We calculated the change in volume per atom and distance to the site's neighbours of 7 point defects in crystals that contain cadmium with r2SCAN. The calculations used VASP 6.6.1. The table gives the results.

```json
[
  {"crystal": "MgZn2Cd3O6", "crystal structure": "P3m1", "defect": "25% Cu", "change in volume (%)": -0.44, "mean distance to neighbours (Å)": 1.981},
  {"crystal": "Zn3Cd2O5", "crystal structure": "I-4m2", "defect": "16.7% In", "change in volume (%)": 3.95, "mean distance to neighbours (Å)": 2.091},
  {"crystal": "Cr2CdS4", "crystal structure": "spinel", "defect": "Ga-doped, cell of 28 atoms", "change in volume (%)": -1.31, "mean distance to neighbours (Å)": 2.331},
  {"crystal": "CdPd5As", "crystal structure": "P4/mmm", "defect": "Pb-doped, cell of 28 atoms", "change in volume (%)": 2.78, "mean distance to neighbours (Å)": 2.653},
  {"crystal": "CdHg3Te4", "crystal structure": "Pmm2", "defect": "16.7% Ga", "change in volume (%)": -0.57, "mean distance to neighbours (Å)": 2.721},
  {"crystal": "Mg2Cd2SeS3", "crystal structure": "Pmm2", "defect": "12.5% Bi", "change in volume (%)": 2.58, "mean distance to neighbours (Å)": 2.782},
  {"crystal": "RbCdF3", "crystal structure": "cubic perovskite", "defect": "Ba-doped, cell of 40 atoms", "change in volume (%)": 1.44, "mean distance to neighbours (Å)": 2.933}
]
```

For change in volume per atom, Zn3Cd2O5 with 16.7% In stands at the top with 3.95 %. Ga-doped Cr2CdS4 stands at the bottom with -1.31 %. We find no clear link between distance to the site's neighbours and change in volume per atom in these crystals.